# Computed formation energy and band gap in crystals that contain zirconium

For 9 crystals that contain zirconium I calculated the formation energy and band gap with PBE+D3(BJ), using the unnamed plane-wave code, and the following table sets out the results. I have included the mean atomic mass, but it was not calculated in the same sense as the other columns. It comes from the formula alone.

| crystal | mean atomic mass (u) | formation energy (eV/atom) | band gap (eV) |
|---|---|---|---|
| Zr2CdHgP3Cl3 (Cm) | 69.47 | −0.72 | 0.456 |
| ZrTe2 (P6_3/mmc) | 115.47 | −0.77 | 0.000 |
| ZrSe3 (P2_1/m) | 82.03 | −1.09 | 0.000 |
| Zr4Te3Se3S2 (P3m1) | 87.39 | −1.11 | 0.000 |
| Zr2HfTaS8 (P2) | 66.53 | −1.53 | 0.000 |
| Zr3Se2S4 (C2/m) | 62.21 | −1.56 | 0.452 |
| ZrCl4 (C2/c) | 46.60 | −1.94 | 3.469 |
| ZrSn3O8 (I-42m) | 47.95 | −2.06 | 1.816 |
| ZrHf2SnO8 (I-42m) | 57.91 | −3.01 | 3.682 |

If I compare two crystals from the table, the one with the larger band gap more often than not has the lower mean atomic mass. Compare Zr2CdHgP3Cl3 and Zr2HfTaS8. The band gap is 0.456 eV for Zr2CdHgP3Cl3 and 0.000 eV for Zr2HfTaS8, the mean atomic mass 69.47 u and 66.53 u. Here the crystal with the larger band gap has the higher mean atomic mass, contrary to the trend. Among the 3 crystals that contain sulfur, the band gap averages 0.151 eV. Among the others it averages 1.571 eV.